Each row is one of 12 sheets that contain selenium, with its electron affinity, effective hole mass, ionisation energy and effective electron mass as calculated with r2SCAN in VASP 6.6.1. Just so it's clear where the structures come from, they had been relaxed with PBE+D3(BJ) beforehand, not with the method used for these values.

| crystal | form | electron affinity (eV) | hole mass (mₑ) | ionisation energy (eV) | electron mass (mₑ) |
|---|---|---|---|---|---|
| ZrSe2 | 3 layers | 5.3 | 0.200 | 5.82 | 0.38 |
| Zr2Hf2Se3S5 | single layer | 5.3 | 0.221 | 6.19 | 0.40 |
| HfSeS | single layer | 5.0 | 0.223 | 6.10 | 0.38 |
| GeSn2Se6 | 2 layers | 5.5 | 0.322 | 6.11 | 0.30 |
| As2Se3 | 3 layers | 4.0 | 0.381 | 5.26 | 0.73 |
| Bi2Sb4Te6Se3 | 2 layers | 4.3 | 0.404 | 4.97 | 0.10 |
| SnSeS | 2 layers | 5.3 | 0.441 | 6.35 | 0.34 |
| MoSe2 | 4 layers | 4.2 | 0.845 | 5.13 | 0.65 |
| SnSe2 | 4 layers | 5.3 | 1.114 | 6.17 | 0.33 |
| WMoSe4 | 2 layers | 3.9 | 1.184 | 5.20 | 0.67 |
| MgIn2Se4 | 2 layers | 4.6 | 1.276 | 5.61 | 0.15 |
| BiSb3Te2Se4 | 2 layers | 4.6 | 1.424 | 5.34 | 0.11 |

There's a trend here: go to a larger electron affinity and the ionisation energy tends to be higher too. Take GeSn2Se6 and SnSeS, though. The electron affinity of GeSn2Se6 is larger, 5.5 eV to 5.3 eV, but its ionisation energy, at 6.11 eV, is lower than the 6.35 eV of SnSeS. Look also at Bi2Sb4Te6Se3 and As2Se3. With 4.3 eV against 4.0 eV, Bi2Sb4Te6Se3 has the larger electron affinity, but its ionisation energy of 4.97 eV is lower than the 5.26 eV of As2Se3, so this pair breaks the tendency as well. If we look down the electron affinity column, GeSn2Se6 has the largest electron affinity, 5.5 eV, while WMoSe4 has the smallest electron affinity, 3.9 eV. Here's one grouping: 3 crystals that contain tin, with a mean electron affinity of 5.4 eV, and the others, with a mean of 4.6 eV.